The mean nearest-neighbour distance and surface energy shown for the following 9 films with (010) faces were obtained by calculation, with PBE as the method and CP2K as the code.

| crystal | crystal structure | film | mean nearest-neighbour distance (Å) | surface energy (J/m²) |
|---|---|---|---|---|
| TiO2(010) | Pnma | 5.6 Å | 1.82 | 0.210 |
| TaW(010) | Cmmm | 13.7 Å | 2.76 | 2.802 |
| NiGe(010) | Pnma | 5.2 Å | 2.34 | 1.381 |
| Ta2AsP(010) | Imm2 | 6.8 Å | 2.52 | 2.464 |
| Ge2TeS(010) | Cm | 8.1 Å | 2.52 | 0.232 |
| TaNbN2(010) | Imm2 | 4.3 Å | 2.08 | 3.346 |
| WMo(010) | Cmmm | 4.5 Å | 2.58 | 2.905 |
| ZnPd2(010) | Pnma | 8.4 Å | 2.59 | 1.330 |
| Ni2SiGe(010) | Pmn2_1 | 10.7 Å | 2.34 | 1.652 |

The mean nearest-neighbour distance does not follow the surface energy in any clear way across this set.